Listed below are the density, maximum zone-centre phonon frequency without LO shift, effective hole mass and mean nearest-neighbour distance of 12 crystals of three elements, as calculated with HSE06 in VASP.

```json
[
  {"crystal": "LaCuO2", "structure": "R-3m", "density (g/cm³)": 5.38, "max. phonon at Γ, no LO shift (cm⁻¹)": 650, "hole mass (mₑ)": 2.983, "mean nearest-neighbour distance (Å)": 1.972},
  {"crystal": "ScBN2", "structure": "R3m", "density (g/cm³)": 3.49, "max. phonon at Γ, no LO shift (cm⁻¹)": 1027, "hole mass (mₑ)": 0.689, "mean nearest-neighbour distance (Å)": 1.700},
  {"crystal": "NbRuAs", "structure": "half-Heusler", "density (g/cm³)": 8.71, "max. phonon at Γ, no LO shift (cm⁻¹)": 256, "hole mass (mₑ)": 0.563, "mean nearest-neighbour distance (Å)": 2.553},
  {"crystal": "GaBN2", "structure": "R3m", "density (g/cm³)": 5.28, "max. phonon at Γ, no LO shift (cm⁻¹)": 1093, "hole mass (mₑ)": 0.561, "mean nearest-neighbour distance (Å)": 1.646},
  {"crystal": "LiTaSe3", "structure": "R3c", "density (g/cm³)": 6.44, "max. phonon at Γ, no LO shift (cm⁻¹)": 305, "hole mass (mₑ)": 0.559, "mean nearest-neighbour distance (Å)": 2.467},
  {"crystal": "NbRuP", "structure": "half-Heusler", "density (g/cm³)": 7.73, "max. phonon at Γ, no LO shift (cm⁻¹)": 297, "hole mass (mₑ)": 0.557, "mean nearest-neighbour distance (Å)": 2.504},
  {"crystal": "InBN2", "structure": "R3m", "density (g/cm³)": 6.11, "max. phonon at Γ, no LO shift (cm⁻¹)": 1175, "hole mass (mₑ)": 0.441, "mean nearest-neighbour distance (Å)": 1.699},
  {"crystal": "Be4Te3Se", "structure": "P-4m2", "density (g/cm³)": 4.94, "max. phonon at Γ, no LO shift (cm⁻¹)": 564, "hole mass (mₑ)": 0.303, "mean nearest-neighbour distance (Å)": 2.371},
  {"crystal": "ScInS2", "structure": "R-3m", "density (g/cm³)": 4.08, "max. phonon at Γ, no LO shift (cm⁻¹)": 321, "hole mass (mₑ)": 0.287, "mean nearest-neighbour distance (Å)": 2.737},
  {"crystal": "AlInAs2", "structure": "P3m1", "density (g/cm³)": 4.74, "max. phonon at Γ, no LO shift (cm⁻¹)": 352, "hole mass (mₑ)": 0.202, "mean nearest-neighbour distance (Å)": 2.505},
  {"crystal": "ZnSnP2", "structure": "I-42d", "density (g/cm³)": 4.49, "max. phonon at Γ, no LO shift (cm⁻¹)": 360, "hole mass (mₑ)": 0.200, "mean nearest-neighbour distance (Å)": 2.427},
  {"crystal": "NaBeBi", "structure": "P6_3/mmc", "density (g/cm³)": 5.40, "max. phonon at Γ, no LO shift (cm⁻¹)": 498, "hole mass (mₑ)": 0.191, "mean nearest-neighbour distance (Å)": 2.772}
]
```

Of all entries, InBN2 has the highest maximum zone-centre phonon frequency without LO shift (1175 cm⁻¹) and NbRuAs the lowest (256 cm⁻¹). On the whole, maximum zone-centre phonon frequency without LO shift and mean nearest-neighbour distance move in opposite directions: where the maximum zone-centre phonon frequency without LO shift is higher, the mean nearest-neighbour distance tends to be smaller. For NaBeBi and LiTaSe3 the tendency is reversed: maximum zone-centre phonon frequency without LO shift 498 cm⁻¹ against 305 cm⁻¹, mean nearest-neighbour distance 2.772 Å against 2.467 Å, so NaBeBi has the higher maximum zone-centre phonon frequency without LO shift but the larger mean nearest-neighbour distance.